Maximum shift of a host atom and outward shift of the neighbours of point defects in crystals that contain sulfur

For 8 point defects in crystals that contain sulfur, the maximum shift of a host atom and outward shift of the neighbours were calculated with r2SCAN using VASP 6.6.1, and the results are collected in the table below.

```
crystal    crystal structure                                               defect  max. shift of a host atom (Å)  mean outward shift of neighbours (Å)
Ga2NiS4                    –                  Ni vacancy, sheet, cell of 27 atoms                           0.08                                 0.005
CuS2                    Pa-3                   Cu-on-S antisite, cell of 24 atoms                           0.15                                -0.039
Cu2ZnSnS4                I-4                         Zn vacancy, cell of 31 atoms                           0.10                                -0.056
Zn3SeS2               C222_1            S vacancy (site 2 of 2), cell of 23 atoms                           0.66                                -0.085
GaInSeS                    –                  Ga vacancy, sheet, cell of 35 atoms                           1.14                                -0.571
Cd4TeSeS2                 Pm                  Cd-on-Te antisite, cell of 32 atoms                           0.76                                -0.023
CsCu4S3               P4/mmm                         Cs vacancy, cell of 31 atoms                           0.03                                 0.001
Cd3SeS2                 Imm2  Cd vacancy (next to 2 S and 2 Se), cell of 29 atoms                           0.91                                -0.453
```

The maximum shift of a host atom ranges from 0.03 Å for the Cs vacancy in CsCu4S3 up to 1.14 Å for the Ga vacancy in GaInSeS. Crystals with a larger outward shift of the neighbours tend, on the whole, to have a smaller maximum shift of a host atom. An exception is the Cd-on-Te antisite in Cd4TeSeS2 compared with the Zn vacancy in Cu2ZnSnS4: although the outward shift of the neighbours of the Cd-on-Te antisite in Cd4TeSeS2 is larger (-0.023 Å against -0.056 Å), its maximum shift of a host atom is larger (0.76 Å against 0.10 Å).